**Results for crystals of space group Imma: bulk modulus, minimum optical phonon frequency and maximum zone-centre phonon frequency without LO shift**

This memo covers 9 crystals of space group Imma. For each, bulk modulus, minimum optical phonon frequency and maximum zone-centre phonon frequency without LO shift were calculated with PBEsol, using VASP 6.6.1.

```
crystal   bulk modulus (GPa)  min. optical phonon at Γ (cm⁻¹)  max. phonon at Γ, no LO shift (cm⁻¹)
MgAlGaO4               184.5                           151.86                                   709
MgZnSnO4               159.3                           121.55                                   687
Si2Ge                   85.4                            96.41                                   495
MgGaInO4               154.9                            93.09                                   628
BaPbO3                 113.5                            61.67                                   592
LaAlO3                 196.3                            45.89                                   755
Si2PbN4                220.7                            42.76                                   804
AlInO3                 196.8                            15.78                                   715
TiSnS4                  42.2                          −152.88                                   356
```

Sorting by maximum zone-centre phonon frequency without LO shift roughly sorts by bulk modulus too. A higher maximum zone-centre phonon frequency without LO shift mostly means a higher bulk modulus. The trend fails for LaAlO3 and AlInO3. Of the two, LaAlO3 has the higher maximum zone-centre phonon frequency without LO shift, at 755 cm⁻¹ against 715 cm⁻¹. Yet its bulk modulus of 196.3 GPa is lower than the 196.8 GPa of AlInO3. The bulk modulus ranges from 42.2 GPa for TiSnS4 to 220.7 GPa for Si2PbN4. Grouped by whether they contain aluminium: mean bulk modulus is 192.5 GPa for the 3 that do and 129.3 GPa for those that do not.

Negative frequencies in the table are imaginary frequencies. They show that the structure is not stable in this form.